### Crystals of space group Pmmn compared by mean nearest-neighbour distance, longitudinal speed of sound and transverse speed of sound

Using MACE-MPA-0 as implemented in MACE, we obtain the mean nearest-neighbour distance, longitudinal speed of sound and transverse speed of sound of 13 crystals of space group Pmmn, shown in the table.

| crystal | mean nearest-neighbour distance (Å) | longitudinal speed of sound (km/s) | transverse speed of sound (km/s) |
|---|---|---|---|
| Cs3CuGe4 | 2.96 | 2.6 | 1.39 |
| Li6BiSb | 2.85 | 3.9 | 2.45 |
| InAu2Sb | 2.85 | 2.9 | 1.15 |
| Ru3Sb | 2.73 | 5.2 | 2.41 |
| FePd3 | 2.72 | 4.7 | 2.18 |
| VCu3 | 2.57 | 5.0 | 2.55 |
| CrNi3 | 2.49 | 6.3 | 3.44 |
| SrCo2AsP | 2.43 | 4.8 | 2.49 |
| Zr2HfN3 | 2.27 | 6.8 | 3.72 |
| BaSrCuO3 | 2.19 | 5.1 | 2.85 |
| MgCdO2 | 2.17 | 6.0 | 3.23 |
| RbNaO2 | 2.09 | 3.9 | 2.02 |
| MgCo2O4 | 1.94 | 7.1 | 3.71 |

The highest transverse speed of sound belongs to Zr2HfN3, with 3.72 km/s. At the other end, the transverse speed of sound of InAu2Sb is lowest, with 1.15 km/s. In most cases, the crystal with the higher longitudinal speed of sound also has the higher transverse speed of sound. The tendency does not hold for Ru3Sb and VCu3. With a longitudinal speed of sound of 5.2 km/s, Ru3Sb exceeds VCu3 (5.0 km/s) in this respect, but its transverse speed of sound of 2.41 km/s is lower than that of VCu3, which is 2.55 km/s. Averaged over the 3 crystals that contain antimony, the transverse speed of sound is 2.00 km/s, compared with 2.76 km/s for the rest.